Crystals that contain iron and their calculated volume per atom and maximum atomic spin moment

We take 17 crystals that contain iron and compare their volume per atom and maximum atomic spin moment, calculated with PBE using VASP.

```
crystal       structure  volume per atom (Å³)  max. spin moment of an atom (μB)
Ba2Fe4AsP3         Amm2                  18.4                               0.0
Sc11Fe3Ir         Fm-3m                  19.3                               0.0
MnFe2PdAs8         P2/m                  16.3                               0.9
Nb4Mn5Fe3          Amm2                  13.2                               1.2
Li4Fe3MoP4         Amm2                  14.1                               1.4
Sc2Fe3NiSi4        Pma2                  13.2                               1.4
Ta3NbFe2C         Fd-3m                  14.3                               1.6
LaFe9Si4         I4/mcm                  12.7                               1.7
Hf2InFe2         P4/mbm                  17.4                               1.7
Y3Fe6NiB2      P6_3/mmc                  13.7                               1.8
Fe12Ni8Sn3B6      Fm-3m                  10.7                               2.0
Fe2IrB2            Pnnm                   9.6                               2.2
CrFeNi2            P4mm                  11.1                               2.2
Lu3Fe11C4        P6/mmm                  11.6                               2.5
ZnFeO2           P4/mmm                  10.5                               2.9
FeCo3Pt3Mo         Pmm2                  13.4                               3.1
FeCuC2O6            R-3                   9.8                               3.9
```

The 3 crystals that contain carbon have a mean maximum atomic spin moment of 2.7 μB. For the others it is 1.6 μB. Crystals with a larger maximum atomic spin moment tend to have a smaller volume per atom, though not in every case. The trend fails for FeCo3Pt3Mo and Fe12Ni8Sn3B6. FeCo3Pt3Mo leads in maximum atomic spin moment, 3.1 μB to 2.0 μB, and yet its volume per atom of 13.4 Å³ is larger than the 10.7 Å³ of Fe12Ni8Sn3B6.

Calculations like these do not tell us whether all of these crystals can actually be made. Some of them exist only on paper.